Consider the 10 elemental crystals in the table below, whose Fermi velocity, density of states near the Fermi level and volume per atom have been obtained from revPBE calculations run in GPAW.

```
crystal,structure,mean Fermi velocity (×10⁵ m/s),DOS within 0.2 eV of the Fermi level (states/eV per atom),volume per atom (Å³)
Fe,fcc,3.45,1.6,10.980
Mn,bcc,2.52,2.0,11.203
Fe,bcc,3.84,1.0,11.690
Rh,fcc,5.71,1.4,14.334
Ti,fcc,3.26,1.8,17.707
Ag,fcc,13.79,0.3,18.404
Ta,fcc,5.54,1.2,19.094
Li,fcc,8.05,0.5,21.076
Sb,fcc,13.30,0.7,27.801
In,I4/mmm,14.09,0.5,28.140
```

Of all the crystals in the table, In has the largest volume per atom, 28.140 Å³, and Fe (fcc) the smallest, 10.980 Å³. As a rule, though not without exceptions, a larger volume per atom goes together with a higher Fermi velocity in this table. One exception is Ti compared with Fe (bcc). Its volume per atom of 17.707 Å³ exceeds the 11.690 Å³ of Fe (bcc), while its Fermi velocity of 3.26 ×10⁵ m/s is lower than the 3.84 ×10⁵ m/s of Fe (bcc).

As a rule, revPBE overestimates volumes slightly, so the densities it gives are slightly lower than measured ones.